# Sheets that contain sulfur and their mean nearest-neighbour distance and band gap

We calculated the mean nearest-neighbour distance and band gap of 10 sheets that contain sulfur with PBE in Quantum ESPRESSO 7.5. The results are collected in the table below.

| crystal | mean nearest-neighbour distance (Å) | band gap (eV) |
|---|---|---|
| Nb2PdSeS5 | 2.431 | 0.0 |
| Bi2TeSeS | 2.918 | 1.2 |
| PbPS3 | 2.243 | 2.1 |
| Ga2TeS | 2.500 | 0.9 |
| ReMoS4 | 2.396 | 0.0 |
| Zr2Hf2Te3SeS4 | 2.650 | 0.0 |
| NbSeS | 2.525 | 0.0 |
| BiSbTe2S | 2.952 | 0.8 |
| Ta2PdSe3S3 | 2.467 | 0.0 |
| Pb4SO3 | 2.405 | 1.5 |

The mean band gap is 0.2 eV for the 5 crystals that contain selenium and 1.1 eV for the crystals that do not. In this table, the band gap and the mean nearest-neighbour distance show no clear relation.